# The volume per atom and bulk modulus of crystals of space group P-42m

Using MACE-MPA-0 in MACE, I worked out the volume per atom and bulk modulus for 17 crystals of space group P-42m, and these calculated values make up the table below.

| crystal | volume per atom (Å³) | bulk modulus (GPa) |
|---|---|---|
| Zn4TeSeO2 | 18.166 | 74.77 |
| Zn4TeSeS2 | 23.439 | 56.14 |
| Zn2CdHgS4 | 23.217 | 58.71 |
| Si6SnC | 18.769 | 73.94 |
| Au8SO3 | 19.477 | 75.47 |
| AlGaIn2P4 | 23.645 | 80.89 |
| ScAl2GaN4 | 11.843 | 173.90 |
| Si6SnPb | 24.454 | 64.77 |
| Ga2FeTe4 | 31.241 | 33.98 |
| Si6GeSn | 22.544 | 78.27 |
| AlGaIn2As4 | 26.578 | 59.25 |
| Si14GeC | 19.083 | 75.11 |
| AlGaIn2N4 | 13.319 | 131.72 |
| Ca2ZnCdO4 | 16.252 | 79.86 |
| CaBe6CdS8 | 17.660 | 71.28 |
| ZrHf2NbO8 | 11.251 | 223.94 |
| AlGaIn2Sb4 | 32.843 | 45.77 |

The data suggest that the bulk modulus tends to decrease as the volume per atom increases, even if not every crystal follows this. AlGaIn2P4 and CaBe6CdS8 are a case where the tendency fails, since AlGaIn2P4 has the larger volume per atom (23.645 Å³ compared with 17.660 Å³) but a bulk modulus that is higher (80.89 GPa compared with 71.28 GPa). The volume per atom is largest for AlGaIn2Sb4, at 32.843 Å³, and smallest for ZrHf2NbO8, at 11.251 Å³.